**Computed layer spacing, mean nearest-neighbour distance and band gap of selected sheets that contain platinum**

Each row of the table is one of 17 sheets that contain platinum. The columns give the layer spacing, mean nearest-neighbour distance and band gap. All entries were obtained with r2SCAN+D3(BJ) in VASP 6.6.1.

| crystal | form | layer spacing (Å) | mean nearest-neighbour distance (Å) | band gap (eV) |
|---|---|---|---|---|
| PtO2 | 3 layers | 4.12 | 2.0342 | 1.7 |
| Pt4SeS7 | 2 layers | 5.20 | 2.3937 | 1.1 |
| PtSeS | 3 layers | 5.29 | 2.4381 | 0.6 |
| PtSe2 | 2 layers | 5.39 | 2.5082 | 0.6 |
| Pt4Se7S | 2 layers | 5.39 | 2.4707 | 0.7 |
| PdPt3S8 | 2 layers | 5.52 | 2.3828 | 0.9 |
| HfPt3Se5S3 | 2 layers | 5.74 | 2.4602 | 0.7 |
| HfPtS4 | 2 layers | 5.80 | 2.4241 | 1.2 |
| TiPt2Se4S2 | 2 layers | 5.82 | 2.4372 | 0.5 |
| Pt2Sn2SeS7 | 2 layers | 5.82 | 2.4523 | 1.6 |
| ZrPtSe2S2 | 4 layers | 5.89 | 2.4770 | 0.4 |
| Pt2SnSe4S2 | 2 layers | 5.92 | 2.4651 | 1.5 |
| HfPtSe2S2 | 2 layers | 6.00 | 2.4707 | 0.5 |
| PdPtTeS | 4 layers | 6.33 | 2.4670 | 0.0 |
| TaPtTe2Se2 | 2 layers | 6.49 | 2.5853 | 0.0 |
| PtTe | 2 layers | 6.76 | 2.5978 | 0.0 |
| TaPtTe5 | 2 layers | 6.77 | 2.7219 | 0.0 |

- The mean band gap is 0.0 eV for the 4 crystals that contain tellurium. For the rest it is 0.9 eV.
- Where the band gap is larger, the mean nearest-neighbour distance is mostly smaller.
- PtSe2 and PdPtTeS go against this tendency. PtSe2 has the larger band gap, 0.6 eV against 0.0 eV. Yet its mean nearest-neighbour distance is larger, 2.5082 Å against 2.4670 Å.